## Calculated density and mean nearest-neighbour distance of crystals that contain iridium

Using GPAW at the PW91 level, we obtained the density and mean nearest-neighbour distance of 10 crystals that contain iridium, as listed below. Compared with measurement, PW91 usually yields slightly larger volumes and hence slightly lower densities.

| crystal | density (g/cm³) | mean nearest-neighbour distance (Å) |
|---|---|---|
| IrRuSi2 (P4/mmm) | 10.99 | 2.5718 |
| IrRu (P4/mmm) | 17.23 | 2.7115 |
| Co3IrSi3Ge (R3) | 9.05 | 2.3616 |
| IrSi (CsCl type) | 13.41 | 2.6068 |
| AlIr (CsCl type) | 13.22 | 2.6149 |
| VIr (P4/mmm) | 14.50 | 2.6773 |
| CuIr (P4/mmm) | 15.74 | 2.6653 |
| NbIrRu2 (Heusler) | 13.31 | 2.7030 |
| NbIr (P4/mmm) | 14.78 | 2.8096 |
| PtIr (R-3m) | 21.33 | 2.7666 |

- The mean nearest-neighbour distance ranges from 2.3616 Å for Co3IrSi3Ge to 2.8096 Å for NbIr.
- There is a clear tendency for the density to be higher in crystals whose mean nearest-neighbour distance is larger.
- Exceptions do occur. NbIrRu2 has a larger mean nearest-neighbour distance than CuIr (2.7030 Å against 2.6653 Å), yet its density is lower (13.31 g/cm³ against 15.74 g/cm³).